### Calculated lattice parameter c, volume per atom and density of crystals of space group Cmc2_1 that contain nitrogen

This table holds calculated lattice parameter c, volume per atom and density for 11 crystals of space group Cmc2_1 that contain nitrogen. I ran the calculations in SevenNet at the SevenNet-l3i5 level.

| crystal | c (Å) | volume per atom (Å³) | density (g/cm³) |
|---|---|---|---|
| LaTaN2F2 | 6.3218 | 15.053 | 7.09 |
| AlIn2N3 | 5.5089 | 14.008 | 5.90 |
| Ti2N2O | 5.4341 | 16.766 | 2.77 |
| Ga2InN3 | 5.4090 | 13.035 | 6.29 |
| Al2InN3 | 5.2470 | 12.156 | 4.80 |
| Ge2N2O | 5.1741 | 14.201 | 4.43 |
| Si2N2O | 4.8985 | 12.170 | 2.73 |
| InB2N3 | 4.3810 | 8.428 | 5.86 |
| AlB2N3 | 4.3588 | 7.283 | 3.44 |
| ScB2N3 | 4.2945 | 7.872 | 3.82 |
| B2SbN3 | 4.2031 | 9.901 | 5.18 |

- As a rule, the volume per atom and the lattice parameter c rise together in this table, though not in every case.
- The tendency does not hold for Ge2N2O and Ga2InN3. The volume per atom of Ge2N2O is larger (14.201 Å³ against 13.035 Å³), but its lattice parameter c (5.1741 Å) is smaller than that of Ga2InN3 (5.4090 Å).
- The tendency likewise fails for B2SbN3 and AlB2N3. With 9.901 Å³, B2SbN3 has the larger volume per atom of the two (AlB2N3: 7.283 Å³), and still its lattice parameter c of 4.2031 Å is smaller than the 4.3588 Å of AlB2N3.
- Of the crystals listed, LaTaN2F2 has the largest lattice parameter c (6.3218 Å) and B2SbN3 the smallest lattice parameter c (4.2031 Å).